**Density, formation energy and lattice parameter a for a set of crystals of space group P3m1 that contain carbon**

Below are 12 crystals of space group P3m1 that contain carbon. Their density, formation energy and lattice parameter a come from optB88-vdW calculations run in CP2K. Mean atomic masses are given for comparison. They follow from the formula and are not an output of the calculations. Not all of these crystals are necessarily possible to make. The calculations do not settle that, and some exist only on paper.

| crystal | density (g/cm³) | mean atomic mass (u) | formation energy (eV/atom) | a (Å) |
|---|---|---|---|---|
| Si6GeC5 | 3.3 | 25 | -0.0617 | 3.0718 |
| Ti7SiC8 | 4.0 | 29 | 0.2232 | 3.0046 |
| Si3Ge2C5 | 4.3 | 29 | 0.0276 | 3.1594 |
| SiGe7C8 | 4.9 | 40 | 0.6798 | 3.0250 |
| ZrNb3Al2C2 | 6.1 | 56 | -0.6307 | 3.1674 |
| Zr2HfCN2 | 9.0 | 67 | -1.7382 | 3.2697 |
| HfNb2CN2 | 9.9 | 67 | -1.3062 | 3.1700 |
| Ta3Si3Ge5C | 6.7 | 84 | 0.3738 | 3.7064 |
| HfTa2CN2 | 14.4 | 97 | -1.3198 | 3.1614 |
| HfW2CN2 | 15.0 | 98 | -0.6333 | 3.0733 |
| SiPb7C8 | 9.0 | 98 | 1.4222 | 3.3333 |
| GePb6C5 | 8.9 | 115 | 1.3395 | 3.8600 |

Of the crystals in the table, GePb6C5 has the largest lattice parameter a, 3.8600 Å, and Ti7SiC8 the smallest, 3.0046 Å. On the whole, the lattice parameter a rises with the mean atomic mass: where the mean atomic mass is higher, the lattice parameter a tends to be larger too. HfW2CN2 and Zr2HfCN2 go the other way. Although the mean atomic mass of HfW2CN2 is higher (98 u versus 67 u), its lattice parameter a of 3.0733 Å is smaller than the 3.2697 Å found for Zr2HfCN2.